I calculated the elastic constant C11 and volume per atom of 7 crystals of space group P3m1 with PET-OMAD-S. The program used was UPET 0.3.1. The results are collected in the table.

```json
[
  {"crystal": "Cd3TeSeS", "C11 (GPa)": 72, "volume per atom (Å³)": 28.9},
  {"crystal": "AlIn2BiP2", "C11 (GPa)": 75, "volume per atom (Å³)": 26.9},
  {"crystal": "AlIn2As2P", "C11 (GPa)": 106, "volume per atom (Å³)": 25.5},
  {"crystal": "GaAuPdSb", "C11 (GPa)": 123, "volume per atom (Å³)": 19.5},
  {"crystal": "Ga5InP6", "C11 (GPa)": 130, "volume per atom (Å³)": 21.0},
  {"crystal": "HfMoCO", "C11 (GPa)": 406, "volume per atom (Å³)": 11.1},
  {"crystal": "AlBN2", "C11 (GPa)": 412, "volume per atom (Å³)": 8.2}
]
```

Cd3TeSeS has a volume per atom of 28.9 Å³. This is the largest volume per atom in the table. AlBN2 has the smallest volume per atom, at 8.2 Å³. When the volume per atom is larger, the elastic constant C11 is usually lower. Comparing Ga5InP6 and GaAuPdSb shows an exception. The volume per atom is larger for Ga5InP6 (21.0 Å³) than for GaAuPdSb (19.5 Å³). The elastic constant C11, however, is higher for Ga5InP6 (130 GPa) than for GaAuPdSb (123 GPa). Of the crystals in the table, 3 contain indium. Their mean volume per atom is 24.5 Å³. The mean volume per atom of all others is 16.9 Å³.